The table lists 17 crystals that contain molybdenum together with their density and volume per atom, calculated with AM05 in Quantum ESPRESSO 7.5. Mean atomic masses are included for reference. They are fixed by the formula and are not calculated quantities.

| crystal | structure | mean atomic mass (u) | density (g/cm³) | volume per atom (Å³) |
|---|---|---|---|---|
| MoSiC2 | P-4m2 | 37.01 | 5.30 | 11.60 |
| Sr2MgMoO6 | I4/m | 39.15 | 5.29 | 12.28 |
| MoB2 | P6/mmm | 39.19 | 7.58 | 8.59 |
| Ti3CrMo2N6 | P-6 | 39.29 | 6.56 | 9.94 |
| SrMgMoPbO6 | I-4 | 51.11 | 6.84 | 12.41 |
| ZrMoCN | P4/mmm | 53.30 | 8.05 | 10.99 |
| Nb3MoN4 | P-6m2 | 53.84 | 8.72 | 10.25 |
| MoN | P6_3/mmc | 54.98 | 9.35 | 9.76 |
| MgMoPb2O6 | I4/m | 63.06 | 8.35 | 12.54 |
| HfMoN2 | P-6m2 | 75.61 | 11.74 | 10.69 |
| TaMoCN | P3m1 | 75.73 | 12.02 | 10.46 |
| AlMo3 | Pm-3n | 78.71 | 8.81 | 14.84 |
| TaMoCS | P3m1 | 80.24 | 10.66 | 12.50 |
| NbVMo2 | P4/mmm | 83.94 | 9.18 | 15.18 |
| MoGe | P2_13 | 84.29 | 9.32 | 15.01 |
| NbRuMo2 | P4/mmm | 96.47 | 10.46 | 15.31 |
| NbWMo2 | P4/mmm | 117.16 | 12.28 | 15.85 |

Crystals with a higher mean atomic mass tend to have a larger volume per atom as well. The tendency does not hold for MoN and MoSiC2. With a mean atomic mass of 54.98 u, MoN exceeds MoSiC2 (37.01 u), but the volume per atom of MoN, 9.76 Å³, is smaller than that of MoSiC2, 11.60 Å³. The tendency is also violated by Nb3MoN4 relative to Sr2MgMoO6. With 53.84 u, the mean atomic mass of Nb3MoN4 is higher than the 39.15 u of Sr2MgMoO6, whereas the volume per atom of Nb3MoN4 is smaller, at 10.25 Å³ against 12.28 Å³.